# Calculated maximum atomic spin moment and formation energy of crystals of space group Cmmm

The table below lists the maximum atomic spin moment and formation energy of 8 crystals of space group Cmmm, as calculated with PBE in GPAW 26.7.0. Mean atomic masses were derived from the formulas and are not outputs of the calculations.

| crystal | max. spin moment of an atom (μB) | mean atomic mass (u) | formation energy (eV/atom) |
|---|---|---|---|
| TiNbO4 | 0.22 | 34.1 | −2.782 |
| TiTaO4 | 0.44 | 48.8 | −2.826 |
| TiVO4 | 0.95 | 27.1 | −2.613 |
| TiV2MoO8 | 1.29 | 31.1 | −2.345 |
| Sr3Ru2SnO9 | 1.44 | 48.5 | −1.873 |
| TaV2MoO8 | 1.49 | 42.2 | −2.308 |
| MnFe2Co3 | 2.98 | 57.2 | −0.066 |
| MnNiCl4 | 4.19 | 42.6 | −0.846 |

Of the crystals listed, MnNiCl4 has the largest maximum atomic spin moment, 4.19 μB, and TiNbO4 has the smallest maximum atomic spin moment, 0.22 μB. In general, the maximum atomic spin moment is larger where the formation energy is higher. A counterexample is TiNbO4, whose formation energy (−2.782 eV/atom) is higher than that of TiTaO4 (−2.826 eV/atom) but whose maximum atomic spin moment (0.22 μB) is smaller than the value for TiTaO4 (0.44 μB). The mean maximum atomic spin moment is 0.72 μB among the 4 crystals that contain titanium and 2.52 μB among those that do not. In TiVO4 0.95 μB, TiNbO4 0.22 μB, TiTaO4 0.44 μB, where one element is exchanged for successive members of the same group, the maximum atomic spin moment follows no consistent direction.